The following table contains calculated elastic constant C33 and maximum zone-centre phonon frequency without LO shift for 11 crystals of space group P-3m1. The calculations were done with PBEsol in VASP 6.6.1.

\begin{tabular}{lrr}
\hline
crystal & C33 (GPa) & max. phonon at Γ, no LO shift (cm⁻¹) \\
\hline
ZnPb2Te3 & 74.0 & 124.81 \\
In2CuAu & 144.9 & 206.74 \\
Al3Pd2 & 270.2 & 339.23 \\
Al3Pt2 & 312.5 & 359.42 \\
Al3Ni2 & 298.8 & 380.34 \\
Al3NiCu & 294.1 & 382.33 \\
Si2Ge & 179.4 & 488.48 \\
Hf2TeN2 & 243.4 & 574.32 \\
YIn5N6 & 327.5 & 576.07 \\
Nb4Ru2CN & 466.3 & 650.27 \\
Rb2PtC2 & 326.8 & 1791.05 \\
\hline
\end{tabular}

There is a general tendency for the maximum zone-centre phonon frequency without LO shift to be higher when the elastic constant C33 is higher. The tendency does not hold for Al3Pt2 and Hf2TeN2. The elastic constant C33 of Al3Pt2 is higher (312.5 GPa, against 243.4 GPa for Hf2TeN2). Its maximum zone-centre phonon frequency without LO shift is lower (359.42 cm⁻¹, against 574.32 cm⁻¹).